This file holds band gap, density and mean nearest-neighbour distance for 8 crystals of space group R-3m that contain lead. The values come from r2SCAN calculations run in VASP. Unlike the other values, the mean atomic mass does not come from the calculations. It is fixed by the formula.

```
crystal    band gap (eV)  density (g/cm³)  mean atomic mass (u)  mean nearest-neighbour distance (Å)
SrPb3               0.00            9.226                177.30                               3.3903
HgPbTe2             0.00            8.758                165.75                               3.1263
SrPbTe2             1.97            6.242                137.50                               3.3081
Pd3Pb2Se2           0.00            9.695                127.37                               2.6163
Rh3Pb2Se2           0.00           10.388                125.87                               2.5679
BaPbF4              5.07            6.325                 70.09                               2.5623
SrPbF4              4.98            6.214                 61.80                               2.5147
CaPbF4              4.97            5.909                 53.88                               2.3912
```

Replacing one element by the next one down its group raises the band gap each time: CaPbF4 4.97 eV, SrPbF4 4.98 eV, BaPbF4 5.07 eV. Crystals with a larger band gap mostly have a lower density. There are exceptions. One exception is BaPbF4. It has a larger band gap than CaPbF4 (5.07 eV against 4.97 eV), but its density is higher (6.325 g/cm³ against 5.909 g/cm³). 3 crystals in the table contain fluorine. Their mean band gap is 5.01 eV, against 0.39 eV for the rest.